# Calculated values for crystals of two elements: minimum direct gaps

Here we turn to 10 crystals of two elements. Their minimum direct gaps, as listed in the table, come from calculations with PBE performed in VASP. The mean atomic mass is not a calculated result. It follows directly from the chemical formula.

| crystal | mean atomic mass (u) | minimum direct gap (eV) |
|---|---|---|
| Si5Ge (Imm2) | 35.5 | 1.1 |
| Li3As (P6/mmm) | 23.9 | 1.2 |
| YbSe (rock salt) | 126.0 | 2.8 |
| SnO2 (P6_322) | 50.2 | 2.0 |
| YF3 (ReO3 type) | 36.5 | 7.6 |
| Nb2S5 (C2) | 49.4 | 0.8 |
| HfO2 (P6_422) | 70.2 | 4.6 |
| CuBr (wurtzite) | 71.7 | 0.5 |
| ZnF2 (Pbcn) | 34.5 | 3.5 |
| RbH (P6_3/mmc) | 43.2 | 3.4 |

Of the crystals listed, YF3 has the largest minimum direct gap, at 7.6 eV, and CuBr the smallest, at 0.5 eV. Across these crystals, minimum direct gap and mean atomic mass appear to vary independently of one another.